Here are 9 crystals that contain niobium with their shear modulus, longitudinal speed of sound and minimum optical phonon frequency, calculated with MACE-MPA-0 using MACE.

| crystal | structure | shear modulus (GPa) | longitudinal speed of sound (km/s) | min. optical phonon at Γ (cm⁻¹) |
|---|---|---|---|---|
| BaSr2Nb3O9 | P4/mmm | 74 | 6.7 | 46.04 |
| NbIr2Mo5 | P-4m2 | 82 | 5.1 | 57.23 |
| Nb4WSi | P4/mcc | 54 | 5.1 | 60.73 |
| Ba2NbAlO6 | P4/mmm | 92 | 6.6 | 61.01 |
| Nb3C2 | Pnma | 93 | 6.8 | 72.08 |
| Sc2TaNbO8 | Pnc2 | 95 | 7.4 | 72.23 |
| Nb2NiIrSi2 | R-3m | 41 | 4.8 | 83.65 |
| Nb2CuSi2 | Immm | 105 | 7.1 | 86.96 |
| NbAl10W | P312 | 79 | 7.1 | 112.67 |

Sc2TaNbO8 has the highest longitudinal speed of sound in the table, at 7.4 km/s, and Nb2NiIrSi2 the lowest, at 4.8 km/s. Where the shear modulus is higher, the longitudinal speed of sound tends to be higher too. Compare NbIr2Mo5 with BaSr2Nb3O9. The shear modulus of NbIr2Mo5 is higher (82 GPa against 74 GPa), and still its longitudinal speed of sound of 5.1 km/s is lower than that of BaSr2Nb3O9, which is 6.7 km/s. A mean longitudinal speed of sound of 5.7 km/s holds for the 3 crystals that contain silicon, compared with 6.6 km/s for the others.